We look at 8 crystals of three elements. The table gives their band gaps. The values were calculated in GPAW with PBEsol. Structure relaxation was done earlier, with r2SCAN+D3(BJ). Note the mean atomic mass column. It is taken from the formula, not from the calculations.

| crystal | mean atomic mass (u) | band gap (eV) |
|---|---|---|
| TiMo3S8 (P-6m2) | 49.3 | 0.0 |
| Ti2CS2 (I4/mmm) | 34.4 | 0.0 |
| NbMo3S8 (P-6m2) | 53.1 | 0.0 |
| HfMo3S8 (P-6m2) | 60.2 | 0.0 |
| HfTiS4 (P2/m) | 59.1 | 0.2 |
| WMoS4 (P-6m2) | 68.0 | 0.9 |
| BiTeCl (P6_3mc) | 124.0 | 1.1 |
| BeIBr (Ima2) | 71.9 | 4.9 |

Sort the crystals by band gap. The mean atomic mass then mostly grows as well. So a larger band gap tends to mean a higher mean atomic mass. The trend fails for HfTiS4 and HfMo3S8. Their band gap values are 0.2 eV and 0.0 eV. Their mean atomic mass values are 59.1 u and 60.2 u. The mean atomic mass of HfTiS4 is lower, although its band gap is larger.